Below are 10 sheets that contain sulfur with their ionisation energy, energy above the bulk and minimum direct gap. All values were calculated in VASP 6.6.1 at the rev-vdW-DF2 level.

```json
[
  {"crystal": "PdS2", "form": "3 layers", "ionisation energy (eV)": 5.2, "energy above the bulk (J/m²)": 0.43, "minimum direct gap (eV)": 1.022},
  {"crystal": "CoSbS3", "form": "single layer", "ionisation energy (eV)": 5.4, "energy above the bulk (J/m²)": 0.36, "minimum direct gap (eV)": 0.268},
  {"crystal": "PdPt3S8", "form": "2 layers", "ionisation energy (eV)": 6.1, "energy above the bulk (J/m²)": 0.32, "minimum direct gap (eV)": 0.941},
  {"crystal": "PtS2", "form": "4 layers", "ionisation energy (eV)": 5.7, "energy above the bulk (J/m²)": 0.41, "minimum direct gap (eV)": 0.963},
  {"crystal": "SnS2", "form": "4 layers", "ionisation energy (eV)": 6.8, "energy above the bulk (J/m²)": 0.30, "minimum direct gap (eV)": 1.580},
  {"crystal": "ZrSeS", "form": "4 layers", "ionisation energy (eV)": 6.0, "energy above the bulk (J/m²)": 0.35, "minimum direct gap (eV)": 1.165},
  {"crystal": "Cu2WS4", "form": "2 layers", "ionisation energy (eV)": 5.9, "energy above the bulk (J/m²)": 0.32, "minimum direct gap (eV)": 1.905},
  {"crystal": "W2SeS3", "form": "4 layers", "ionisation energy (eV)": 5.0, "energy above the bulk (J/m²)": 0.38, "minimum direct gap (eV)": 1.470},
  {"crystal": "MoS2", "form": "4 layers", "ionisation energy (eV)": 5.5, "energy above the bulk (J/m²)": 0.38, "minimum direct gap (eV)": 1.690},
  {"crystal": "Ge2Sb2S5", "form": "2 layers", "ionisation energy (eV)": 5.6, "energy above the bulk (J/m²)": 0.31, "minimum direct gap (eV)": 0.462}
]
```

Most crystals with a higher energy above the bulk have a lower ionisation energy, but the trend is not strict. Against the trend, PtS2 has an ionisation energy of 5.7 eV, higher than the 5.4 eV of CoSbS3, even though its energy above the bulk of 0.41 J/m² is higher than the 0.36 J/m² of CoSbS3.